Using SIESTA and WC, we calculated the maximum atomic spin moment and maximum gap near the Fermi level for 13 point defects in crystals that contain oxygen, and the table shows the results. The structures themselves were not relaxed in these calculations. That step had been done earlier with PBEsol.

```json
[
  {"crystal": "GeNi2O4", "crystal structure": "spinel", "defect": "H interstitial, cell of 29 atoms", "max. spin moment of an atom (μB)": 1.514, "max. gap near the Fermi level (eV)": 0.434},
  {"crystal": "HfTi3O8", "crystal structure": "C222", "defect": "Ti vacancy (site 2 of 2), cell of 35 atoms", "max. spin moment of an atom (μB)": 1.062, "max. gap near the Fermi level (eV)": 1.769},
  {"crystal": "HfTi2VO8", "crystal structure": "P2/m", "defect": "O interstitial, cell of 25 atoms", "max. spin moment of an atom (μB)": 0.932, "max. gap near the Fermi level (eV)": 0.972},
  {"crystal": "LiTaO3", "crystal structure": "R3c", "defect": "Ta-on-Li antisite, cell of 40 atoms", "max. spin moment of an atom (μB)": 0.726, "max. gap near the Fermi level (eV)": 2.602},
  {"crystal": "Ba2HfTiO6", "crystal structure": "Pmm2", "defect": "16.7% N", "max. spin moment of an atom (μB)": 0.635, "max. gap near the Fermi level (eV)": 1.034},
  {"crystal": "ScInO3", "crystal structure": "P6_3/mmc", "defect": "Sc vacancy, cell of 29 atoms", "max. spin moment of an atom (μB)": 0.481, "max. gap near the Fermi level (eV)": 1.791},
  {"crystal": "Mg3Zn2O5", "crystal structure": "C2/m", "defect": "Au-doped, cell of 30 atoms", "max. spin moment of an atom (μB)": 0.446, "max. gap near the Fermi level (eV)": 0.807},
  {"crystal": "Ga2O3", "crystal structure": "R-3c", "defect": "Ga vacancy, cell of 39 atoms", "max. spin moment of an atom (μB)": 0.433, "max. gap near the Fermi level (eV)": 2.454},
  {"crystal": "Al3GaO6", "crystal structure": "R3", "defect": "Al vacancy (site 2 of 3), cell of 39 atoms", "max. spin moment of an atom (μB)": 0.418, "max. gap near the Fermi level (eV)": 4.366},
  {"crystal": "Al3InO6", "crystal structure": "R3", "defect": "Al vacancy (site 1 of 3), cell of 39 atoms", "max. spin moment of an atom (μB)": 0.374, "max. gap near the Fermi level (eV)": 3.323},
  {"crystal": "MgO", "crystal structure": "rock salt", "defect": "Sb-doped, cell of 32 atoms", "max. spin moment of an atom (μB)": 0.290, "max. gap near the Fermi level (eV)": 3.055},
  {"crystal": "GeO2", "crystal structure": "P3_221", "defect": "11.1% Bi", "max. spin moment of an atom (μB)": 0.213, "max. gap near the Fermi level (eV)": 1.916},
  {"crystal": "ScAl2InO6", "crystal structure": "R3", "defect": "Zn-doped, cell of 40 atoms", "max. spin moment of an atom (μB)": 0.101, "max. gap near the Fermi level (eV)": 3.158}
]
```

No crystal in the table exceeds the maximum atomic spin moment of the H interstitial in GeNi2O4, at 1.514 μB, and none falls below that of Zn-doped ScAl2InO6, at 0.101 μB. Crystals with a larger maximum gap near the Fermi level tend to have a smaller maximum atomic spin moment, though not in every case.

The Ti vacancy in HfTi3O8 and Au-doped Mg3Zn2O5 go against this trend. The Ti vacancy in HfTi3O8 has the larger maximum gap near the Fermi level (1.769 eV against 0.807 eV), yet its maximum atomic spin moment is larger, at 1.062 μB against 0.446 μB. A further case involves the Al vacancy in Al3GaO6 and GeO2 with 11.1% Bi: although the Al vacancy in Al3GaO6 has the larger maximum gap near the Fermi level, 4.366 eV to the 1.916 eV of GeO2 with 11.1% Bi, the maximum atomic spin moment of the Al vacancy in Al3GaO6 is larger, 0.418 μB against 0.213 μB.